# Summary of computed effective hole mass and effective electron mass for crystals that contain selenium

The following table contains the calculated effective hole mass and effective electron mass for 15 crystals that contain selenium. All values were obtained with PBE+D3(BJ) in CP2K. The geometries used here were taken from earlier relaxations with PBEsol.

```
crystal,hole mass (mₑ),electron mass (mₑ)
MgSe2O5 (C2/c),1.9,1.67
Cs2SiSe3 (C2/m),1.5,1.20
Li2SeO4 (Cmcm),2.4,0.75
RbLiSe2 (P6_3/mmc),0.9,0.63
RbNaLi2Se4 (P-3m1),0.9,0.53
GaBSeO2 (Ima2),2.5,0.36
NaLiSe2 (P6_3/mmc),0.6,0.29
MgPb2SeS2 (Imm2),0.3,0.22
Mg3Se2S (Cmc2_1),0.5,0.20
MgZn3SeS3 (R3m),0.4,0.17
Al2Ga2Bi2Se9 (Pbam),1.6,0.14
Zn6TeSe3S2 (P2),0.4,0.09
Zn6Te2Se3S (P1),0.4,0.08
Mg2Cd2HgSe5 (R3m),0.2,0.07
Zn2HgSe3 (Imm2),0.1,0.04
```

Of the crystals in the table, MgSe2O5 had the largest effective electron mass (1.67 mₑ) and Zn2HgSe3 the smallest effective electron mass (0.04 mₑ). Crystals with a larger effective electron mass generally had a larger effective hole mass, although the trend was not strict. Compared with GaBSeO2, Cs2SiSe3 had a larger effective electron mass (1.20 mₑ against 0.36 mₑ) but a smaller effective hole mass (1.5 mₑ against 2.5 mₑ), contrary to the trend. NaLiSe2 and Al2Ga2Bi2Se9 were also an exception: NaLiSe2 had the larger effective electron mass (0.29 mₑ against 0.14 mₑ), yet its effective hole mass was smaller than that of Al2Ga2Bi2Se9 (0.6 mₑ against 1.6 mₑ).